# A table of mean nearest-neighbour distances for crystals that contain germanium

The table below collects the mean nearest-neighbour distances for 8 crystals that contain germanium, computed with MACE-MPA-0 in MACE. One column doesn't come from the calculations at all. The mean atomic mass follows directly from each formula.

```
crystal    structure  mean nearest-neighbour distance (Å)  mean atomic mass (u)
ZrHfSiGe        Pmmm                                 2.73                  92.6
TaW4Si9Ge       I4mm                                 2.62                  82.8
ZrHf2GeS8        R3m                                 2.56                  64.8
Si3Ge13           Cm                                 2.44                  64.3
Co4SiGe3          R3                                 2.35                  60.2
Si2Ge3C         P3m1                                 2.19                  47.7
Si3Ge             Cm                                 2.37                  39.2
CaGeBN        P4/nmm                                 1.88                  34.4
```

If we look down the mean nearest-neighbour distance column, ZrHfSiGe has the largest mean nearest-neighbour distance, 2.73 Å, while CaGeBN has the smallest mean nearest-neighbour distance, 1.88 Å. On the whole, mean nearest-neighbour distance and mean atomic mass go up together, in the sense that crystals whose mean nearest-neighbour distance is larger mostly have a higher mean atomic mass. One exception is Si3Ge against Co4SiGe3: Si3Ge has the larger mean nearest-neighbour distance (2.37 Å against 2.35 Å), yet its mean atomic mass is lower, 39.2 u against 60.2 u.